Computed distance to the site's neighbours and maximum gap near the Fermi level across point defects in crystals that contain aluminium

Below you'll find distance to the site's neighbours and maximum gap near the Fermi level of 11 point defects in crystals that contain aluminium, as calculated with PBEsol in VASP 6.6.1.

```
crystal      crystal structure                      defect  mean distance to neighbours (Å)  max. gap near the Fermi level (eV)
AlInAs2                  P-4m2                    12.5% Sn                             2.67                                0.47
AlN                zinc blende                    12.5% Co                             1.93                                1.13
Al5InP6                   P3m1                     16.7% C                             2.15                                0.69
Al2PN                       Cm                    16.7% Zn                             1.99                                1.11
AlGaIn2O6                   R3  Ge-doped, cell of 40 atoms                             1.97                                1.79
AlGa5N6                   P31m                     16.7% C                             1.96                                2.25
AlGa2InSb3P                 Pm  Ge-doped, cell of 32 atoms                             2.66                                0.22
Al3Ga2InP6                  Pm  Ge-doped, cell of 24 atoms                             2.41                                1.15
AlGa2InO6                   R3  Si-doped, cell of 40 atoms                             1.83                                2.44
AlIn4P5                    R3m                       5% Ge                             2.52                                0.76
GaAlP2                   P-4m2  Hg-doped, cell of 32 atoms                             2.50                                1.40
```

There is a tendency for distance to the site's neighbours and maximum gap near the Fermi level to move in opposite directions: where the distance to the site's neighbours is larger, the maximum gap near the Fermi level is usually smaller. Not every crystal follows the trend. For Hg-doped GaAlP2 the distance to the site's neighbours is 2.50 Å, larger than the 1.99 Å of Al2PN with 16.7% Zn, and still its maximum gap near the Fermi level (1.40 eV) is larger than that of Al2PN with 16.7% Zn (1.11 eV). With distance to the site's neighbours values of 1.93 Å and 1.96 Å, AlN with 12.5% Co and AlGa5N6 with 16.7% C are nearly matched, whereas their maximum gap near the Fermi level comes out at 1.13 eV and 2.25 eV.